### Point defects in crystals that contain niobium: maximum shift of a host atom, outward shift of the neighbours and density of states near the Fermi level

We calculated the maximum shift of a host atom, outward shift of the neighbours and density of states near the Fermi level for 13 point defects in crystals that contain niobium with PBE in the unnamed plane-wave code, and the results are listed below.

```
crystal    crystal structure                                                                  defect  max. shift of a host atom (Å)  mean outward shift of neighbours (Å)  DOS within 0.4 eV of the Fermi level (states/eV per atom)
ScNbC2                  R-3m  Nb vacancy, −0.5% biaxial strain in the (0001) plane, cell of 27 atoms                          0.120                                 0.110                                                       0.36
Ta2NbN3                  P-6                              Ta vacancy (6-fold site), cell of 35 atoms                          0.110                                 0.076                                                       0.21
HfNb2VC4                 R3m                     C vacancy (next to 3 Hf and 3 Nb), cell of 31 atoms                          0.070                                 0.058                                                       0.41
Ta7NbC8                 C2/m                              Ta vacancy (site 1 of 4), cell of 31 atoms                          0.095                                 0.042                                                       0.31
Zr2NbMoC4               C2/m                                     Zr-on-Nb antisite, cell of 32 atoms                          0.044                                 0.040                                                       0.36
NbAlN2                 P-3m1  Nb vacancy, +2.4% biaxial strain in the (0001) plane, cell of 35 atoms                          0.616                                 0.030                                                       0.23
ScNbB2                Pmn2_1                                            Nb vacancy, cell of 31 atoms                          0.177                                 0.023                                                       0.58
Ti5Nb                 P6/mmm                      Nb-on-Ti antisite (14-fold site), cell of 36 atoms                          0.007                                 0.004                                                       1.36
TaNb3C3                  R3m  Ta vacancy, +1.5% biaxial strain in the (0001) plane, cell of 27 atoms                          0.115                                -0.002                                                       0.51
Nb2CrB2               P4/mbm                                            Nb vacancy, cell of 29 atoms                          0.047                                -0.011                                                       0.48
NbWMo2                  Cmm2                              Mo vacancy (8-fold site), cell of 35 atoms                          0.047                                -0.019                                                       0.64
Nb3WSi8                 Immm                              Nb vacancy (site 2 of 2), cell of 35 atoms                          0.074                                -0.041                                                       0.41
TiNb                    Cmmm                                            Nb vacancy, cell of 31 atoms                          0.211                                -0.184                                                       1.64
```

There is a tendency here: a larger outward shift of the neighbours usually goes along with a lower density of states near the Fermi level. The trend is not followed by the Nb-on-Ti antisite in Ti5Nb and the Nb vacancy in Nb3WSi8. The outward shift of the neighbours of the Nb-on-Ti antisite in Ti5Nb is larger (0.004 Å, against -0.041 Å for the Nb vacancy in Nb3WSi8), while the density of states near the Fermi level of the Nb-on-Ti antisite in Ti5Nb, at 1.36 states/eV per atom, is higher than the 0.41 states/eV per atom of the Nb vacancy in Nb3WSi8. Of all the crystals in the table, the Nb vacancy in TiNb has the highest density of states near the Fermi level, 1.64 states/eV per atom, and the Ta vacancy in Ta2NbN3 has the lowest, 0.21 states/eV per atom.